The following 12 crystals of two elements are listed with their mean nearest-neighbour distance and band gap, as calculated in Quantum ESPRESSO 7.5 with PBE+U. Mean atomic mass is fixed by the formula and is not a calculated quantity.

| crystal | structure | mean nearest-neighbour distance (Å) | mean atomic mass (u) | band gap (eV) |
|---|---|---|---|---|
| BeS | zinc blende | 2.11 | 20.54 | 3.150 |
| TiO2 | P6_222 | 1.83 | 26.62 | 3.559 |
| TiO2 | I4_1/amd | 1.95 | 26.62 | 2.367 |
| TiO2 | rutile | 1.97 | 26.62 | 2.065 |
| TiO2 | P3_121 | 1.83 | 26.62 | 3.559 |
| ZnO | zinc blende | 2.01 | 40.69 | 1.005 |
| ZnO | wurtzite | 2.00 | 40.69 | 1.122 |
| ZnO | rock salt | 2.17 | 40.69 | 1.080 |
| ZnS | zinc blende | 2.36 | 48.72 | 2.102 |
| ZnSe | zinc blende | 2.49 | 72.18 | 1.213 |
| CdSe | zinc blende | 2.69 | 95.69 | 0.462 |
| HgSe | zinc blende | 2.71 | 139.78 | 0.000 |

Crystals with a higher mean atomic mass mostly have a smaller band gap. ZnSe and ZnO (zinc blende) depart from this. The mean atomic mass of ZnSe is higher (72.18 u against 40.69 u), but its band gap is larger (1.213 eV against 1.005 eV). With only one element changing down its group, the band gap drops at each step (ZnSe 1.213 eV, CdSe 0.462 eV, HgSe 0.000 eV). The 3 crystals that contain selenium have a mean band gap of 0.558 eV, the others one of 2.223 eV.